### Films with (010) faces compared by mean nearest-neighbour distance and surface energy

Each row of the table belongs to one of 7 films with (010) faces and gives mean nearest-neighbour distance and surface energy, calculated with PET-MAD-S 1.6 in UPET.

| crystal | crystal structure | film | mean nearest-neighbour distance (Å) | surface energy (J/m²) |
|---|---|---|---|---|
| GaInN2(010) | Cm | 6.7 Å | 1.94 | 1.5 |
| Ti2TaC3(010) | Immm | 8.8 Å | 2.13 | 1.9 |
| Sc2AlIn2N5(010) | Imm2 | 4.6 Å | 2.17 | 1.0 |
| Mg2Cu(010) | Fddd | 8.9 Å | 2.59 | 1.1 |
| YPt(010) | Pnma | 4.5 Å | 2.76 | 1.4 |
| YTlBr4(010) | Cmmm | 20.9 Å | 2.87 | 0.0 |
| CsPbBr3(010) | Pnma | 9.3 Å | 2.98 | 0.2 |

The surface energy is highest for Ti2TaC3(010) (1.9 J/m²) and lowest for YTlBr4(010) (0.0 J/m²). Crystals with a higher surface energy mostly have a smaller mean nearest-neighbour distance, though not without exceptions. YPt(010) runs against this: its surface energy is higher than that of Sc2AlIn2N5(010) (1.4 J/m² against 1.0 J/m²), yet its mean nearest-neighbour distance, 2.76 Å, is larger than the 2.17 Å of Sc2AlIn2N5(010).